### Density of states near the Fermi level and work function across a set of films that contain nickel

We calculated the density of states near the Fermi level and work function of 11 films that contain nickel with r2SCAN+rVV10, running the calculations in the unnamed code. The table gathers the results. The geometry of each crystal comes from an earlier relaxation with PBE, a separate method.

\begin{tabular}{lrrrr}
\hline
crystal & crystal structure & film & DOS within 0.2 eV of the Fermi level (states/eV per atom) & work function (eV) \\
\hline
NiPtRu2(010) & C2/m & 4.0 Å & 2.015 & 4.867 \\
NiRu5(100) & Pmn2\_1 & 5.4 Å & 1.509 & 4.602 \\
FeNi(101) & P4/mmm & 6.2 Å & 0.805 & 4.977 \\
HfNi4As2(001) & P4\_2/mnm & 7.5 Å & 0.786 & 4.697 \\
MnCo2Ni(110) & Pmm2 & 4.1 Å & 0.740 & 4.712 \\
Fe2CoNi(010) & Cm & 6.3 Å & 0.714 & 4.248 \\
Ni2SiGe(010) & Pmc2\_1 & 5.7 Å & 0.615 & 4.507 \\
Al2Ni3Cu3(11-20) & R-3m & 8.1 Å & 0.570 & 4.945 \\
Fe3Co2Ni(11-20) & P-3m1 & 8.0 Å & 0.570 & 4.921 \\
TiZn2Ni2Au(110) & P4mm & 6.3 Å & 0.563 & 4.655 \\
Ga2Fe3Ni3(111) & – & 8 Å, Ni at the surface & 0.487 & 4.811 \\
\hline
\end{tabular}

If you look for a link between work function and density of states near the Fermi level here, you will not find a clear one. For work function, the table runs from 4.248 eV for Fe2CoNi(010) up to 4.977 eV for FeNi(101).